For each of 14 crystals that contain gallium, the table shows the maximum zone-centre phonon frequency without LO shift and mean nearest-neighbour distance. These figures were computed with PET-OMat-S, using UPET 0.3.1.

| crystal | structure | max. phonon at Γ, no LO shift (cm⁻¹) | mean nearest-neighbour distance (Å) |
|---|---|---|---|
| AlGaAu | half-Heusler | 207.46 | 2.647 |
| Ga2Cu3Ag | P3m1 | 213.04 | 2.619 |
| Ga6CuRu | P-6m2 | 219.48 | 2.555 |
| GaIn3As4 | Cm | 228.96 | 2.587 |
| Ga2Ru3Sb2 | C2/m | 238.55 | 2.577 |
| Al3Ga | Cmmm | 310.86 | 2.873 |
| Mg4GaNi5 | P4/m | 324.97 | 2.547 |
| Li2AlGaTe4 | Pc | 326.57 | 2.683 |
| Y2AlGaPt8 | Cmmm | 340.49 | 2.662 |
| Sc3GaInN5 | Cm | 590.25 | 2.213 |
| Sc3GaN4 | Pmmm | 634.20 | 2.214 |
| Al3Ga2As3N2 | Cm | 652.43 | 2.093 |
| GaB5P6 | P31m | 784.39 | 2.006 |
| GaCuW2O8 | P2 | 817.27 | 1.923 |

There is a broad trend in the table. A higher maximum zone-centre phonon frequency without LO shift tends to go with a smaller mean nearest-neighbour distance, though not in every case. Compare Li2AlGaTe4 with Ga6CuRu. With 326.57 cm⁻¹ against 219.48 cm⁻¹, Li2AlGaTe4 has the higher maximum zone-centre phonon frequency without LO shift. Its mean nearest-neighbour distance, however, is larger, at 2.683 Å against 2.555 Å.

Al3Ga and Ga2Cu3Ag form a further exception. For Al3Ga the maximum zone-centre phonon frequency without LO shift is 310.86 cm⁻¹ and for Ga2Cu3Ag it is 213.04 cm⁻¹, so Al3Ga has the higher maximum zone-centre phonon frequency without LO shift. Even so, the mean nearest-neighbour distance of Al3Ga, 2.873 Å, is larger than that of Ga2Cu3Ag, 2.619 Å. Al3Ga has the largest mean nearest-neighbour distance in the table, 2.873 Å. The smallest mean nearest-neighbour distance belongs to GaCuW2O8, at 1.923 Å.